This table gives maximum atomic spin moment and maximum gap near the Fermi level for 12 point defects in crystals that contain lithium. The values are not measured. They were calculated with LDA, using GPAW 26.7.0. All structures had first been relaxed with PBEsol. The properties were then calculated with another method.

```
crystal    crystal structure                                            defect  max. spin moment of an atom (μB)  max. gap near the Fermi level (eV)
LiCl               rock salt                        Pt-doped, cell of 32 atoms                               0.6                                 1.7
Li2TaSbO6                 R3                      Sb vacancy, cell of 39 atoms                               0.6                                 1.9
LiTaGeO5                C2/c                      Ta vacancy, cell of 31 atoms                               0.5                                 2.6
Li7NbO6                   R3                        Pb-doped, cell of 28 atoms                               0.5                                 2.4
LiF                   I4/mmm  6.25% O, −1.6% biaxial strain in the (001) plane                               0.5                                 7.3
LiAgCl2                  R3m                        Te-doped, cell of 28 atoms                               0.3                                 1.8
RbLiS                 P4/nmm                        Sb-doped, cell of 24 atoms                               0.2                                 1.7
Li2S            antifluorite                  H interstitial, cell of 49 atoms                               0.2                                 1.6
LiAlO2              P4_12_12                        Sn-doped, cell of 32 atoms                               0.2                                 2.9
LiBO2                  I-42d                                          12.5% Zn                               0.1                                 6.2
LiH2N                    I-4       Li vacancy (14-fold site), cell of 31 atoms                               0.1                                 2.8
Li8CeO6                  R-3        Li vacancy (3-fold site), cell of 29 atoms                               0.1                                 2.4
```

There is no clear trend linking the maximum gap near the Fermi level to the maximum atomic spin moment in this set of crystals. The largest maximum gap near the Fermi level in the table belongs to LiF with 6.25% O (7.3 eV), and the smallest to the H interstitial in Li2S (1.6 eV).